Crystals that contain cadmium with their calculated mean nearest-neighbour distance, Fermi velocity, density of states near the Fermi level and density

For each of 11 crystals that contain cadmium, the table shows the mean nearest-neighbour distance, Fermi velocity, density of states near the Fermi level and density. These figures were computed with PBE, using SIESTA 5.4.2.

<table>
<tr><th>crystal</th><th>structure</th><th>mean nearest-neighbour distance (Å)</th><th>mean Fermi velocity (×10⁵ m/s)</th><th>DOS within 0.2 eV of the Fermi level (states/eV per atom)</th><th>density (g/cm³)</th></tr>
<tr><td>MgCd</td><td>Fd-3m</td><td>3.0232</td><td>13.216</td><td>0.37</td><td>5.3</td></tr>
<tr><td>LaCdCuPd</td><td>F-43m</td><td>3.0230</td><td>5.474</td><td>0.55</td><td>8.2</td></tr>
<tr><td>LaCdCuPt</td><td>F-43m</td><td>3.0214</td><td>5.904</td><td>0.50</td><td>10.0</td></tr>
<tr><td>CdAg2Sn</td><td>P3m1</td><td>2.9712</td><td>9.428</td><td>0.34</td><td>8.6</td></tr>
<tr><td>LiCd2Ge</td><td>F-43m</td><td>2.9490</td><td>9.184</td><td>0.41</td><td>6.4</td></tr>
<tr><td>CdAg</td><td>Fd-3m</td><td>2.9116</td><td>14.890</td><td>0.25</td><td>9.6</td></tr>
<tr><td>SrCdSi</td><td>P-6m2</td><td>2.9033</td><td>4.077</td><td>0.42</td><td>4.6</td></tr>
<tr><td>Cd2Pt</td><td>antifluorite</td><td>2.7923</td><td>10.987</td><td>0.30</td><td>10.4</td></tr>
<tr><td>CdAs</td><td>wurtzite</td><td>2.6317</td><td>6.200</td><td>0.54</td><td>5.6</td></tr>
<tr><td>CdCu2Sn</td><td>P-6m2</td><td>2.6023</td><td>9.562</td><td>0.46</td><td>7.7</td></tr>
<tr><td>CdCoO2</td><td>P-4m2</td><td>2.0304</td><td>1.480</td><td>0.47</td><td>6.1</td></tr>
</table>

Sorted by Fermi velocity, the crystals show no orderly pattern in their mean nearest-neighbour distances. Among these crystals, MgCd has the largest mean nearest-neighbour distance (3.0232 Å) and CdCoO2 the smallest mean nearest-neighbour distance (2.0304 Å).